Change in volume per atom and distance to the site's neighbours of point defects in crystals that contain arsenic

This table collects change in volume per atom and distance to the site's neighbours for 9 point defects in crystals that contain arsenic, each calculated with PBE in Quantum ESPRESSO.

```json
[
  {"crystal": "CaCo2As2", "crystal structure": "I4/mmm", "defect": "25% Ge", "change in volume (%)": -0.5, "mean distance to neighbours (Å)": 2.3416},
  {"crystal": "Al2Ga3As3P2", "crystal structure": "Imm2", "defect": "16.7% Fe", "change in volume (%)": -0.8, "mean distance to neighbours (Å)": 2.3704},
  {"crystal": "GaIn2As2P", "crystal structure": "P3m1", "defect": "Si-doped, cell of 24 atoms", "change in volume (%)": -1.7, "mean distance to neighbours (Å)": 2.3996},
  {"crystal": "Al5SbAs4", "crystal structure": "R3m", "defect": "P-doped, cell of 30 atoms", "change in volume (%)": -0.8, "mean distance to neighbours (Å)": 2.4297},
  {"crystal": "Al6SbAs5", "crystal structure": "P3m1", "defect": "5% Ge", "change in volume (%)": 0.0, "mean distance to neighbours (Å)": 2.4508},
  {"crystal": "Al5As4P", "crystal structure": "R3m", "defect": "S-doped, cell of 40 atoms", "change in volume (%)": -0.1, "mean distance to neighbours (Å)": 2.4845},
  {"crystal": "Nb3AsP2", "crystal structure": "C2", "defect": "12.5% Si", "change in volume (%)": 0.5, "mean distance to neighbours (Å)": 2.6057},
  {"crystal": "InAs", "crystal structure": "zinc blende", "defect": "12.5% Ge", "change in volume (%)": 0.2, "mean distance to neighbours (Å)": 2.6438},
  {"crystal": "ZrAs2", "crystal structure": "Pnma", "defect": "6.25% Ge", "change in volume (%)": -0.2, "mean distance to neighbours (Å)": 2.8708}
]
```

The largest distance to the site's neighbours in the table belongs to ZrAs2 with 6.25% Ge, at 2.8708 Å, and the smallest to CaCo2As2 with 25% Ge, at 2.3416 Å. Crystals with a larger change in volume per atom mostly have a larger distance to the site's neighbours as well. The trend does not hold for CaCo2As2 with 25% Ge and Si-doped GaIn2As2P. Although the change in volume per atom of CaCo2As2 with 25% Ge is larger (-0.5 % versus -1.7 %), its distance to the site's neighbours is smaller (2.3416 Å versus 2.3996 Å).